Crystals of space group P-3m1 that contain selenium, mean nearest-neighbour distance and density

For 14 crystals of space group P-3m1 that contain selenium I computed the mean nearest-neighbour distance and density using LDA as implemented in Quantum ESPRESSO. The values are collected below. The column with mean atomic mass is taken from the formula, not from any calculation.

<table>
<tr><th>crystal</th><th>mean nearest-neighbour distance (Å)</th><th>density (g/cm³)</th><th>mean atomic mass (u)</th></tr>
<tr><td>Pb3TeSe2</td><td>3.0500</td><td>8.7</td><td>151</td></tr>
<tr><td>Pb3SeS2</td><td>2.9391</td><td>8.2</td><td>127</td></tr>
<tr><td>Sn3TeSe2</td><td>2.9783</td><td>6.6</td><td>107</td></tr>
<tr><td>Cd3TeSe2</td><td>2.8117</td><td>7.5</td><td>104</td></tr>
<tr><td>HfSnSe4</td><td>2.6654</td><td>7.1</td><td>102</td></tr>
<tr><td>MoTeSe</td><td>2.5762</td><td>7.7</td><td>101</td></tr>
<tr><td>ZrHfSe4</td><td>2.6497</td><td>6.9</td><td>98</td></tr>
<tr><td>Zr3HfSe8</td><td>2.6482</td><td>6.4</td><td>90</td></tr>
<tr><td>Sn3SeS2</td><td>2.8653</td><td>5.8</td><td>83</td></tr>
<tr><td>HfTi4Se10</td><td>2.5379</td><td>6.3</td><td>77</td></tr>
<tr><td>MoSeS</td><td>2.4230</td><td>6.3</td><td>69</td></tr>
<tr><td>ZrSeS</td><td>2.5724</td><td>5.0</td><td>67</td></tr>
<tr><td>Ge3SeS2</td><td>2.6713</td><td>5.2</td><td>60</td></tr>
<tr><td>Mg3SeS2</td><td>2.5973</td><td>3.4</td><td>36</td></tr>
</table>

The highest density here belongs to Pb3TeSe2, at 8.7 g/cm³. At the other end is Mg3SeS2, with 3.4 g/cm³. There is a tendency for the density to be higher in crystals whose mean atomic mass is higher, but it does not hold for every pair. Compare Sn3TeSe2 with MoTeSe: the first has the higher mean atomic mass (107 u against 101 u) and still the lower density (6.6 g/cm³ against 7.7 g/cm³). I find Sn3TeSe2 less dense than MoTeSe even though its atoms are heavier. This comes from the volume per atom, which is 27.04 Å³ for Sn3TeSe2 and 21.67 Å³ for MoTeSe. Averaged over the 4 crystals that contain tellurium, the density is 7.6 g/cm³. For the rest it is 6.1 g/cm³.